**Crystals of two elements: density of states near the Fermi level, degree of spin polarisation near the Fermi level and maximum atomic spin moment from calculation**

Using Quantum ESPRESSO 7.5, the density of states near the Fermi level, degree of spin polarisation near the Fermi level and maximum atomic spin moment of the 15 crystals of two elements collected in this table were computed with PBEsol. No calculation is involved in the mean atomic mass, which follows from the composition given by the formula.

| crystal | DOS within 0.2 eV of the Fermi level (states/eV per atom) | degree of spin polarisation (%) | mean atomic mass (u) | max. spin moment of an atom (μB) |
|---|---|---|---|---|
| CrSe (NiAs type) | 0.722 | 45.2 | 65.5 | 2.98 |
| AlCo (Cm) | 0.842 | 28.7 | 43.0 | 0.66 |
| CrP (P6_3/mmc) | 0.850 | 42.1 | 41.5 | 1.13 |
| Ni2Cu3 (R-3m) | 0.922 | 54.9 | 61.6 | 0.41 |
| FeO (P4_2/mmc) | 0.959 | 72.7 | 35.9 | 1.84 |
| Co3Pd (Pmmm) | 0.998 | 73.1 | 70.8 | 1.87 |
| Ni7W (Fm-3m) | 1.055 | 28.3 | 74.3 | 0.59 |
| Fe2Ni5 (C2/m) | 1.060 | 69.0 | 57.9 | 2.65 |
| TiAu (WC type) | 1.101 | 5.5 | 122.4 | 0.47 |
| FeNi5 (Pmmm) | 1.134 | 71.3 | 58.2 | 2.68 |
| Co2Ni3 (Immm) | 1.182 | 73.9 | 58.8 | 1.73 |
| Co4Rh (I4/mmm) | 1.228 | 50.9 | 67.7 | 1.78 |
| CoPt3 (Cu3Au type) | 1.352 | 41.2 | 161.0 | 2.02 |
| Co3Rh2 (Fmmm) | 1.595 | 50.5 | 76.5 | 1.91 |
| Ni2Au (Immm) | 1.648 | 75.8 | 104.8 | 0.53 |

Across the table, the maximum atomic spin moment ranges from 0.41 μB for Ni2Cu3 to 2.98 μB for CrSe. No clear relation between the degree of spin polarisation near the Fermi level and the maximum atomic spin moment is apparent in this table. Splitting the table into the 3 crystals that contain iron and the rest gives mean values of maximum atomic spin moment of 2.39 μB and 1.34 μB, respectively.